# On the minimum direct gaps of crystals of space group R-3 that contain oxygen

In this table you will find 7 crystals of space group R-3 that contain oxygen. I computed their minimum direct gaps with AM05, running SIESTA. The geometries used here come from an earlier relaxation with PBE, which is a different method. I have included the mean atomic mass, but it was not calculated in the same sense as the other columns. It comes from the formula alone.

| crystal | mean atomic mass (u) | minimum direct gap (eV) |
|---|---|---|
| CaSnB2O6 | 27.64 | 3.937 |
| MgGeO3 | 28.99 | 3.689 |
| MgTiO3 | 24.03 | 3.583 |
| Li16Nb2N8O | 15.74 | 3.492 |
| NbSbH2O6 | 31.27 | 2.484 |
| Na2NbSbO6 | 35.66 | 2.392 |
| NbCu2SbO6 | 43.78 | 0.475 |

On the whole, crystals with a larger minimum direct gap have a lower mean atomic mass, though the rule is not strict. Not every pair fits. For CaSnB2O6 and Li16Nb2N8O the minimum direct gap is 3.937 eV and 3.492 eV, the mean atomic mass 27.64 u and 15.74 u, so CaSnB2O6 has the higher mean atomic mass in spite of its larger minimum direct gap.